The following table presents the band gaps of 11 crystals that contain chlorine, as calculated with r2SCAN+rVV10 using VASP. The crystal structures used in these calculations had previously been relaxed with PBE+D3(BJ). The column for mean atomic mass is derived from the composition of each crystal rather than from the calculations.

| crystal | structure | mean atomic mass (u) | band gap (eV) |
|---|---|---|---|
| ScTaBi2Cl2 | P2/m | 119 | 0.000 |
| AuSbI2Cl2 | P3m1 | 107 | 0.000 |
| TaInAs2Cl2 | Pm | 86 | 0.000 |
| WPCl | P-6m2 | 83 | 0.000 |
| NbBiCl8 | P2 | 59 | 1.960 |
| ZrHfCl8 | P2 | 55 | 4.000 |
| HfTiCl8 | P2 | 51 | 2.630 |
| NbSbCl8 | P2 | 50 | 1.609 |
| CuCl | P4_2/ncm | 49 | 2.462 |
| ZnCl2 | R-3m | 45 | 4.865 |
| BeCl2 | CdI2 type | 27 | 6.446 |

A higher mean atomic mass is, for the most part, accompanied by a smaller band gap. One deviation concerns ZrHfCl8 and NbSbCl8. The mean atomic mass is higher for ZrHfCl8, at 55 u against 50 u, but the band gap of ZrHfCl8, 4.000 eV, is larger than that of NbSbCl8, 1.609 eV.